Results for films that contain oxygen: ionisation energy, minimum direct gap and electron affinity

Using GPAW with PBEsol+D3, I obtained the ionisation energy, minimum direct gap and electron affinity of 12 films that contain oxygen, listed in the table below. Prior to these calculations, the crystal structures were relaxed with PBEsol.

| crystal | crystal structure | film | ionisation energy (eV) | minimum direct gap (eV) | electron affinity (eV) |
|---|---|---|---|---|---|
| BeO(11-20) | wurtzite | 5.4 Å | 7.140 | 6.484 | 0.7 |
| SiO2(0001) | P3_221 | 5.5 Å | 8.043 | 3.807 | 4.3 |
| SiGeO4(100) | P-42_1m | 6.5 Å | 8.501 | 3.043 | 5.5 |
| Na2ZnGeO4(010) | C222_1 | 7.7 Å | 4.912 | 2.400 | 2.5 |
| Ga2O3(100) | C2/m | 17.9 Å | 7.075 | 2.220 | 4.9 |
| SnSiO4(010) | P2_1/c | 6.8 Å | 7.720 | 1.890 | 5.8 |
| GaInO3(100) | C2/m | 19.1 Å | 6.782 | 1.654 | 5.2 |
| AlInO3(10-10) | P6_3/mmc | 5.6 Å | 6.149 | 1.548 | 4.6 |
| Bi2SeO2(101) | I4/mmm | 11.1 Å | 4.423 | 1.403 | 3.2 |
| ZnO(10-10) | – | 8 Å, O at the surface | 5.860 | 0.985 | 4.9 |
| Cu4SeO(110) | P-43m | 6.6 Å | 4.903 | 0.907 | 4.4 |
| SnO2(001) | P4_2/mnm | 8.0 Å | 6.214 | 0.356 | 5.9 |

There is a general tendency for the minimum direct gap to be larger when the ionisation energy is higher. This does not hold for GaInO3(100) and Na2ZnGeO4(010). Although the ionisation energy of GaInO3(100) is higher (6.782 eV compared with 4.912 eV), its minimum direct gap of 1.654 eV is smaller than the 2.400 eV of Na2ZnGeO4(010).